For 11 crystals of space group I-42d, the band gap, formation energy and lattice parameter a come from calculations with N12 in VASP. The table collects them. Unlike the other columns, the mean atomic mass was not calculated. It is taken from the formula.

```
crystal  band gap (eV)  mean atomic mass (u)  formation energy (eV/atom)  a (Å)
Zn2SeS             2.0                    60                     −0.6997   5.50
AlAuS2             1.2                    72                     −0.4802   5.57
CuInS2             0.5                    61                     −0.4367   5.49
MgHgTe2            0.8                   120                     −0.3895   6.47
InCuSe2            0.0                    84                     −0.3831   5.79
ZnSnP2             1.2                    62                     −0.1972   5.61
ZnGeAs2            0.2                    72                     −0.1384   5.66
Hg2SeS             0.0                   128                     −0.1296   6.05
ZnSnSb2            0.0                   107                     −0.0266   6.29
MgGeSb2            0.3                    85                      0.0312   6.39
MgGeBi2            0.0                   129                      0.1996   6.63
```

Crystals with a higher formation energy mostly have a smaller band gap. MgGeSb2 and InCuSe2 go against this. MgGeSb2 has a higher formation energy (0.0312 eV/atom against −0.3831 eV/atom), yet its band gap is larger (0.3 eV against 0.0 eV). Likewise, ZnSnP2 and CuInS2 run against the tendency. For ZnSnP2, the formation energy is −0.1972 eV/atom and the band gap is 1.2 eV. For CuInS2, the values are −0.4367 eV/atom and 0.5 eV. So ZnSnP2 has the higher formation energy but the larger band gap.